The following table contains calculated values of the minimum direct gap and effective electron mass for 13 crystals that contain cadmium. The calculations were performed in Quantum ESPRESSO with LDA. Structural relaxation was carried out in advance with PBEsol, not with the method used for the values reported here. The mean atomic mass is included for reference. It is determined by the formula, not by the calculations.

\begin{tabular}{lrrrr}
\hline
crystal & structure & minimum direct gap (eV) & electron mass (mₑ) & mean atomic mass (u) \\
\hline
CdSe2O5 & C2/c & 3.213 & 0.803 & 43.79 \\
Zr2CdHgS6 & R32 & 1.090 & 0.382 & 68.78 \\
CaCdO2 & P-3m1 & 1.389 & 0.284 & 46.12 \\
Be2CdN2 & P-3m1 & 1.637 & 0.238 & 31.69 \\
Zn2BeCd3S6 & P3m1 & 1.254 & 0.159 & 55.78 \\
CaZn2Cd3S6 & P3m1 & 1.232 & 0.157 & 58.37 \\
MgZn2Cd3S6 & P3m1 & 1.216 & 0.147 & 57.05 \\
CdSnSe2 & R3m & 0.673 & 0.129 & 97.27 \\
ZnCd3S4 & P-43m & 1.041 & 0.112 & 66.36 \\
CdS & wurtzite & 0.906 & 0.102 & 72.23 \\
ZnCdSe2 & P3m1 & 0.481 & 0.056 & 83.93 \\
ZnCd3Se4 & P-43m & 0.445 & 0.043 & 89.81 \\
CdTe & zinc blende & 0.486 & 0.042 & 120.00 \\
\hline
\end{tabular}

In general, crystals with a larger minimum direct gap also have a larger effective electron mass, although the relation is not strict. The tendency is not followed by Zn2BeCd3S6 and Zr2CdHgS6. Here Zn2BeCd3S6 has the larger minimum direct gap, 1.254 eV compared with 1.090 eV, while its effective electron mass of 0.159 mₑ is smaller than the value of 0.382 mₑ for Zr2CdHgS6.